Computed refractive indices at 589 nm with excitons for a set of crystals of space group R-3c that contain oxygen

We calculated the refractive indices at 589 nm with excitons of 11 crystals of space group R-3c that contain oxygen with HSE06+BSE, using VASP, and the results are collected in the following table. Structural relaxation had been carried out beforehand using HSE06. The mean atomic mass is not a calculated quantity but follows directly from the chemical formula.

| crystal | mean atomic mass (u) | refractive index at 589 nm, with excitons |
|---|---|---|
| Al2O3 | 20.4 | 1.816 |
| Y2O3 | 45.2 | 2.004 |
| SrHfO3 | 62.8 | 2.062 |
| SrSnO3 | 50.9 | 2.070 |
| SrZrO3 | 45.4 | 2.117 |
| YGaO3 | 41.3 | 2.156 |
| LuGaO3 | 58.5 | 2.160 |
| LaGaO3 | 51.3 | 2.180 |
| LaScO3 | 46.4 | 2.200 |
| SrTiO3 | 36.7 | 2.524 |
| AlBiO3 | 56.8 | 2.736 |

We find no systematic dependence of the mean atomic mass on the refractive index at 589 nm with excitons among these crystals.